For 6 crystals of three elements, the density and mean nearest-neighbour distance were calculated with r2SCAN using the unnamed code, and the results are collected in the following table. The column for the mean atomic mass requires no calculation, as its values are determined by the chemical formula alone.

```json
[
  {"crystal": "Al2SiO5 (C2/c)", "mean atomic mass (u)": 20, "density (g/cm³)": 3.992, "mean nearest-neighbour distance (Å)": 1.7787},
  {"crystal": "NaFeO2 (C2/m)", "mean atomic mass (u)": 28, "density (g/cm³)": 4.369, "mean nearest-neighbour distance (Å)": 2.1208},
  {"crystal": "Si3Ge3N8 (P-6)", "mean atomic mass (u)": 30, "density (g/cm³)": 4.343, "mean nearest-neighbour distance (Å)": 1.7613},
  {"crystal": "CaCu2S2 (I4/mmm)", "mean atomic mass (u)": 46, "density (g/cm³)": 4.605, "mean nearest-neighbour distance (Å)": 2.5172},
  {"crystal": "AgGaS2 (R3m)", "mean atomic mass (u)": 60, "density (g/cm³)": 5.261, "mean nearest-neighbour distance (Å)": 2.4375},
  {"crystal": "W5Mo2C7 (Cm)", "mean atomic mass (u)": 85, "density (g/cm³)": 13.636, "mean nearest-neighbour distance (Å)": 2.1944}
]
```

Of the crystals listed, W5Mo2C7 has the highest density (13.636 g/cm³), while the lowest density belongs to Al2SiO5 (3.992 g/cm³). The mean atomic mass and the density broadly rise together. Where the mean atomic mass is higher, the density is usually higher too. The trend does not hold for every pair. For Si3Ge3N8 the mean atomic mass is 30 u, higher than the 28 u of NaFeO2, but the density of Si3Ge3N8 is 4.343 g/cm³, which is lower than the 4.369 g/cm³ found for NaFeO2.